The table below lists the minimum direct gap, electron affinity and surface energy of 8 films that contain nitrogen, calculated at the PBEsol level with VASP.

| crystal | crystal structure | film | minimum direct gap (eV) | electron affinity (eV) | surface energy (J/m²) |
|---|---|---|---|---|---|
| GaBN2(11-20) | R3m | 4.3 Å | 0.684 | 4.362 | 1.44 |
| Sc3Ga2N5(001) | C2/m | 19.7 Å | 1.127 | 4.231 | 1.91 |
| Sc2AlGaN4(110) | P4/mmm | 8.7 Å | 0.468 | 3.316 | 1.07 |
| Sc2AlInN4(11-20) | R-3m | 7.9 Å | 0.754 | 3.237 | 2.36 |
| YSc2In3N6(100) | C2/m | 7.0 Å | 1.715 | 3.095 | 1.19 |
| Sc3InN4(100) | I4/mmm | 9.0 Å | 1.227 | 2.799 | 1.15 |
| ScN(110) | rock salt | 6.3 Å | 1.047 | 2.623 | 2.73 |
| YAlN2(11-20) | P3m1 | 3.4 Å | 1.740 | 2.074 | 0.99 |

GaBN2(11-20) shows the largest electron affinity in the table, at 4.362 eV, whilst YAlN2(11-20) shows the smallest, at 2.074 eV. On the whole, crystals with a larger electron affinity have a smaller minimum direct gap.

Compare Sc3Ga2N5(001) with Sc2AlInN4(11-20): electron affinity 4.231 eV against 3.237 eV, minimum direct gap 1.127 eV against 0.754 eV. Here the larger electron affinity comes with a larger minimum direct gap, contrary to the tendency. Another exception concerns YSc2In3N6(100) and ScN(110). Although YSc2In3N6(100) has the larger electron affinity of the two, 3.095 eV as opposed to 2.623 eV, its minimum direct gap of 1.715 eV is larger than the 1.047 eV found for ScN(110). Splitting the table, the 3 crystals that contain gallium give a mean electron affinity of 3.970 eV and the others 2.766 eV.